Calculated maximum shift of a host atom, defect formation energy and outward shift of the neighbours of point defects in crystals that contain rhodium

Calculations with PET-OMat-S, carried out in UPET, provide the maximum shift of a host atom, defect formation energy and outward shift of the neighbours of the 10 point defects in crystals that contain rhodium listed in the table below.

| crystal | crystal structure | defect | max. shift of a host atom (Å) | defect formation energy (eV) | mean outward shift of neighbours (Å) |
|---|---|---|---|---|---|
| Al8Cu3Rh | C2 | Al vacancy (site 4 of 4), cell of 35 atoms | 0.278 | 1.39 | -0.02 |
| ThRh3 | Cu3Au type | Th-on-Rh antisite, cell of 32 atoms | 0.216 | -0.20 | 0.07 |
| Al2PtRh | P4/mmm | Al-on-Pt antisite, −2.25% biaxial strain in the (001) plane, cell of 32 atoms | 0.207 | 1.62 | 0.07 |
| RhGe | Pnma | Rh-on-Ge antisite, cell of 32 atoms | 0.202 | 3.47 | 0.03 |
| AlRh3 | P6_3/mmc | Al-on-Rh antisite, cell of 24 atoms | 0.159 | 0.43 | -0.01 |
| Rh2As | antifluorite | As-on-Rh antisite, cell of 24 atoms | 0.117 | 1.66 | 0.12 |
| Fe4Co3Rh | P4/mmm | Co vacancy (site 3 of 3), cell of 31 atoms | 0.066 | 1.79 | -0.07 |
| Al5Rh4Ir | P4/m | Al vacancy (next to 8 Rh), cell of 29 atoms | 0.059 | 2.25 | 0.00 |
| CoRh | WC type | Rh-on-Co antisite, +2% biaxial strain in the (0001) plane, cell of 36 atoms | 0.036 | -0.07 | 0.03 |
| Al3Rh2Ru | P4/mmm | Rh-on-Ru antisite, cell of 24 atoms | 0.023 | -0.98 | 0.02 |

The outward shift of the neighbours ranges from -0.07 Å for the Co vacancy in Fe4Co3Rh to 0.12 Å for the As-on-Rh antisite in Rh2As. The outward shift of the neighbours does not appear to follow the maximum shift of a host atom in any consistent way across this set of crystals. All defects are neutral, and their energies refer to the exchange of atoms with the pure elements.